Below you'll find the minimum direct gap, density and mean nearest-neighbour distance of 19 crystals that contain zirconium. Everything was calculated in VASP at the LAK level.

| crystal | structure | minimum direct gap (eV) | density (g/cm³) | mean nearest-neighbour distance (Å) |
|---|---|---|---|---|
| ZrSiO4 | R-3m | 2.01 | 5.262 | 1.9312 |
| ZrHf2GeO8 | P-42m | 4.48 | 8.235 | 1.9686 |
| Zr3GeO8 | P-43m | 4.50 | 5.890 | 1.9814 |
| ZrTiO4 | Cmmm | 2.71 | 4.728 | 2.0052 |
| ZrGe2SnO6 | R3m | 3.05 | 5.238 | 2.0065 |
| BaZrAl2O6 | P4/mmm | 2.56 | 5.874 | 2.0117 |
| MgZr2O5 | Cmcm | 5.05 | 4.346 | 2.0323 |
| ZrHfGe2O6 | Pmm2 | 2.36 | 5.959 | 2.0499 |
| ZrHfO4 | Cmmm | 4.14 | 7.171 | 2.0969 |
| ZrGeO4 | R-3m | 2.42 | 6.146 | 2.1079 |
| ZrHfPb2O6 | Pmm2 | 3.06 | 8.779 | 2.1369 |
| ZrTiGe2O6 | Fm-3m | 2.03 | 4.850 | 2.1419 |
| ZrSnPb2O6 | I4mm | 3.27 | 8.218 | 2.1618 |
| SrLiZrNbO6 | F-43m | 2.98 | 4.607 | 2.1753 |
| ZrSnPb2O6 | P4/mmm | 3.11 | 8.308 | 2.2346 |
| Sr2ZrHfO6 | P4/mmm | 4.50 | 6.272 | 2.2406 |
| SrCaZr2O6 | P4/mmm | 4.37 | 4.689 | 2.2452 |
| ZrHfS4 | I-4m2 | 1.72 | 4.444 | 2.5392 |
| Zr4CoIr3Sb4 | P-43m | 1.53 | 9.729 | 2.7113 |

The range of density runs from 4.346 g/cm³ for MgZr2O5 up to 9.729 g/cm³ for Zr4CoIr3Sb4. There's no obvious trend connecting density with mean nearest-neighbour distance in these data. Take the 3 crystals that contain lead: mean density 8.435 g/cm³. The others: mean density 5.840 g/cm³.